### Crystals of space group P4/mmm that contain silver: longitudinal speed of sound, product of resistivity and mean free path and basal-plane Drude plasma energy

For 11 crystals of space group P4/mmm that contain silver, we calculated the longitudinal speed of sound, product of resistivity and mean free path and basal-plane Drude plasma energy with r2SCAN in the unnamed code, and the results are collected in the table below.

```
crystal  longitudinal speed of sound (km/s)  resistivity × mean free path (×10⁻¹⁶ Ω m²)  basal-plane Drude plasma energy (eV)
TiAl2Ag                               6.167                                      13.735                                  4.16
Al3Ag                                 5.779                                       7.669                                 10.14
AgRu3                                 5.622                                       5.124                                  7.73
NiAgRu2                               5.467                                       5.703                                  7.10
AgRh3                                 5.315                                       6.357                                  6.70
TiAgIr2                               5.117                                      10.176                                  4.64
NiCu2Ag                               4.809                                       9.195                                  5.83
NiAgIr2                               4.723                                       5.412                                  7.16
Cu2AgRh                               4.677                                       8.243                                  5.99
AgIr2W                                4.466                                       6.536                                  7.77
AgAu                                  3.390                                       9.149                                  8.85
```

For these crystals, knowing the longitudinal speed of sound gives little indication of the basal-plane Drude plasma energy. Of all entries, TiAl2Ag has the highest longitudinal speed of sound (6.167 km/s) and AgAu the lowest (3.390 km/s).